### Comparing distance to the site's neighbours and change in volume per atom across point defects in crystals that contain zinc

All values in the table are calculated results: the distance to the site's neighbours and change in volume per atom of 12 point defects in crystals that contain zinc, obtained with PBEsol in VASP.

| crystal | crystal structure | defect | mean distance to neighbours (Å) | change in volume (%) |
|---|---|---|---|---|
| ZnCd2HgS4 | P3m1 | 6.25% As | 2.5432 | 0.509 |
| ZnAg2GeS4 | I-4 | Ga-doped, cell of 32 atoms | 2.2718 | -0.097 |
| ZnSiH2O4 | Pm | Sb-doped, cell of 32 atoms | 2.1362 | 7.933 |
| MgZnCdO3 | Cm | 16.7% Ag | 2.1794 | -0.601 |
| ZnAl2Te2Se2 | C2 | 10% Si | 2.5437 | 0.030 |
| ZnCdTe2 | P3m1 | Cu-doped, cell of 36 atoms | 2.5429 | -2.147 |
| Mg5ZnO6 | Cmmm | Sb-doped, cell of 24 atoms | 2.2918 | 8.695 |
| MgZnCd2Te4 | I-4 | 25% Bi | 2.8051 | 1.323 |
| Zn4BeTe4Se | R3m | Sb-doped, cell of 30 atoms | 2.9933 | 2.112 |
| MgZnTe2 | P-4m2 | 6.25% Sb | 2.6993 | -0.030 |
| ZnBeO2 | I-42d | Al-doped, cell of 32 atoms | 1.8276 | 0.708 |
| ZnCu2SiTe4 | I-42m | Sb-doped, cell of 32 atoms | 2.5446 | -0.143 |

For these crystals, the distance to the site's neighbours does not follow the change in volume per atom in any obvious way. For the 4 crystals in the table that contain oxygen, the mean distance to the site's neighbours comes to 2.1087 Å. For all the others it is 2.6180 Å.